Computed Poisson's ratio and density of crystals that contain zirconium

The table lists the Poisson's ratio and density of 12 crystals that contain zirconium, calculated with SevenNet-l3i5 in SevenNet. The mean atomic mass is not a result of the calculations but follows from the formula.

| crystal | mean atomic mass (u) | Poisson's ratio | density (g/cm³) |
|---|---|---|---|
| Ca2ZrSnO6 (Pm) | 38.6 | 0.3334 | 4.5 |
| ZrGeO3 (cubic perovskite) | 42.4 | 0.3412 | 4.9 |
| ZrGeO4 (Pmn2_1) | 38.0 | 0.2975 | 5.5 |
| Ba2SrZr3O9 (Amm2) | 52.0 | 0.3148 | 5.7 |
| ZrO2 (P4_2/nmc) | 41.1 | 0.3759 | 5.8 |
| ZrHfGe2O6 (P4/mmm) | 51.1 | 0.3355 | 6.1 |
| Sr2ZrHfO6 (Pmm2) | 54.1 | 0.3032 | 6.2 |
| Ba2ZrNbO6 (P4/mmm) | 55.5 | 0.2831 | 6.2 |
| Ba3ZrSn2O9 (P4/mmm) | 59.0 | 0.2411 | 6.6 |
| ZrMo3CN3 (P3m1) | 54.1 | 0.3647 | 8.3 |
| Zr2TaC2N (P-3m1) | 66.9 | 0.2781 | 9.1 |
| ZrTa2NbN4 (Cmmm) | 75.3 | 0.4024 | 11.2 |

The Poisson's ratio peaks at 0.4024 for ZrTa2NbN4 and bottoms out at 0.2411 for Ba3ZrSn2O9. Across these crystals, the mean atomic mass does not follow the Poisson's ratio in any clear way. The 3 crystals that contain barium have a mean Poisson's ratio of 0.2797, the others one of 0.3369. ZrGeO4 and Sr2ZrHfO6 have nearly the same Poisson's ratio (0.2975 and 0.3032) but clearly different mean atomic masses (38.0 u and 54.1 u).